Listed here are 8 crystals of space group I-4 with their lattice parameter a, formation energy and effective hole mass, as calculated with LDA in ABINIT 10.8.3.

\begin{tabular}{lrrr}
\hline
crystal & a (Å) & formation energy (eV/atom) & hole mass (mₑ) \\
\hline
AlInCu2Te4 & 6.027 & -0.2507 & 0.139 \\
ZnGaInTe4 & 5.914 & -0.3178 & 0.170 \\
ZnIn2Se4 & 5.600 & -0.5533 & 0.196 \\
ZnAlInSe4 & 5.466 & -0.6809 & 0.283 \\
ZnAl2Se4 & 5.448 & -0.8098 & 0.382 \\
AlGaCdS4 & 5.444 & -0.9271 & 0.463 \\
CaMo2PbO8 & 5.261 & -2.4577 & 1.684 \\
SrMo2PbO8 & 5.346 & -2.4694 & 1.768 \\
\hline
\end{tabular}

- Where one crystal has a larger lattice parameter a than another, its formation energy is usually higher too.
- Compare SrMo2PbO8 and CaMo2PbO8. Although the lattice parameter a of SrMo2PbO8 (5.346 Å) is larger than that of CaMo2PbO8 (5.261 Å), the formation energy of SrMo2PbO8 (-2.4694 eV/atom) is lower than that of CaMo2PbO8 (-2.4577 eV/atom).
- The 4 crystals that contain indium have a mean lattice parameter a of 5.752 Å. The others average 5.375 Å.
- The largest lattice parameter a in the table belongs to AlInCu2Te4 (6.027 Å), the smallest to CaMo2PbO8 (5.261 Å).